The table lists net spin moments per atom for 9 crystals that contain manganese, calculated with PBEsol in SIESTA 5.4.2. Relaxation was done separately, with PBE, ahead of these calculations. Unlike the other columns, the mean atomic mass needs no calculation: the formula fixes it.

```
crystal,structure,net moment per atom (μB),mean atomic mass (u)
Mn4Fe3CoPt4,Pmm2,2.17,102.21
TiMn2B6,R-3m,0.43,24.73
MnFeAs,P-62m,1.49,61.90
Li2MnMo3O8,P6_3mc,0.36,34.62
MnCdTe2,P-3m1,1.22,105.64
K2MnAgF6,Fm-3m,0.40,35.50
MnFeCo5Pt,Pmmm,1.77,75.07
Mn3Co4WP4,Pm,0.83,59.02
MnNiTeSe,P3m1,0.80,80.05
```

Crystals with a higher mean atomic mass mostly have a larger net spin moment per atom. MnCdTe2 and MnFeCo5Pt run against this: MnCdTe2 has the higher mean atomic mass (105.64 u against 75.07 u), yet its net spin moment per atom is smaller, 1.22 μB against 1.77 μB. Likewise, MnNiTeSe has a higher mean atomic mass than MnFeAs (80.05 u against 61.90 u) while its net spin moment per atom (0.80 μB) is smaller than that of MnFeAs (1.49 μB). The net spin moment per atom spans 0.36 μB (Li2MnMo3O8) to 2.17 μB (Mn4Fe3CoPt4). Mean net spin moment per atom: 1.81 μB for the 3 crystals that contain iron, 0.67 μB for the rest.